### Computed density, volume per atom and formation energy of crystals of space group P6_3/mmc that contain tin

For 9 crystals of space group P6_3/mmc that contain tin the density, volume per atom and formation energy were computed with PET-OMat-S, using UPET, and the results are listed below. The mean atomic mass is listed for reference. It is fixed by the formula rather than computed.

\begin{tabular}{lrrrr}
\hline
crystal & mean atomic mass (u) & density (g/cm³) & volume per atom (Å³) & formation energy (eV/atom) \\
\hline
Hf2SnC & 121.9 & 11.6 & 17.516 & -0.814 \\
Cu3Sn & 77.3 & 8.9 & 14.497 & -0.005 \\
Nb2SnC & 79.1 & 8.2 & 16.084 & -0.465 \\
V3Sn & 67.9 & 7.2 & 15.679 & -0.038 \\
Zr2SnC & 78.3 & 7.1 & 18.197 & -0.843 \\
TiZnSn & 77.3 & 7.1 & 18.095 & -0.105 \\
Ti3Sn & 65.6 & 6.0 & 18.037 & -0.306 \\
Ti3SnC2 & 47.7 & 5.9 & 13.394 & -0.831 \\
Ti2AlSn & 60.4 & 5.4 & 18.686 & -0.168 \\
\hline
\end{tabular}

The density is highest for Hf2SnC, with 11.6 g/cm³, and lowest for Ti2AlSn, with 5.4 g/cm³. The mean atomic mass and the density broadly move together here. A higher mean atomic mass usually means a higher density, though not in every case.

Zr2SnC and Cu3Sn are a case where the trend breaks. Although Zr2SnC has the higher mean atomic mass, at 78.3 u versus 77.3 u, its density is lower, at 7.1 g/cm³ versus 8.9 g/cm³. Comparing the two, Zr2SnC has the heavier atoms but the lower density. That is because its volume per atom of 18.197 Å³ is larger than the 14.497 Å³ of Cu3Sn, and density is the mean atomic mass divided by this volume. Splitting the table helps here: the 4 crystals that contain titanium average 6.1 g/cm³ in density, the others 8.6 g/cm³.